### Computed longitudinal speed of sound, formation energy and mean nearest-neighbour distance for a set of crystals of space group Pmmm

The longitudinal speed of sound, formation energy and mean nearest-neighbour distance given below for 10 crystals of space group Pmmm were obtained from PET-MAD-S 1.6 calculations performed with UPET. The mean atomic mass listed in the table is not a calculated quantity but follows directly from the chemical formula.

| crystal | longitudinal speed of sound (km/s) | formation energy (eV/atom) | mean nearest-neighbour distance (Å) | mean atomic mass (u) |
|---|---|---|---|---|
| ScInN2 | 7.5 | −1.0739 | 2.260 | 47 |
| VMoSi2 | 6.7 | −0.1567 | 2.514 | 51 |
| ZrVSi2 | 6.3 | −0.3103 | 2.653 | 50 |
| TaVSi2 | 5.7 | −0.2101 | 2.538 | 72 |
| HfVSi2 | 5.3 | −0.2868 | 2.618 | 71 |
| CaZn2BiP | 4.0 | −0.4633 | 2.625 | 82 |
| Pb4Se3S | 3.2 | −0.6855 | 3.047 | 137 |
| Hg3SnTe2Se2 | 3.0 | −0.1613 | 2.965 | 142 |
| CsSnI2Cl | 2.6 | −1.3171 | 3.197 | 108 |
| CsPbICl2 | 2.4 | −1.6004 | 3.136 | 108 |

ScInN2 shows the highest longitudinal speed of sound of all entries, 7.5 km/s. At the other end of the range lies CsPbICl2, with 2.4 km/s. As a rule, though not in every case, the mean nearest-neighbour distance is smaller for crystals whose longitudinal speed of sound is higher. A comparison of ZrVSi2 and HfVSi2 runs against this tendency. ZrVSi2 has the higher longitudinal speed of sound of the two (6.3 km/s against 5.3 km/s), while its mean nearest-neighbour distance (2.653 Å) is larger than that of HfVSi2 (2.618 Å). The 4 crystals that contain silicon have a mean longitudinal speed of sound of 6.0 km/s, compared with 3.8 km/s for the remainder. Whether each of these crystals can actually be prepared is not addressed by the calculations, and several exist only as theoretical structures.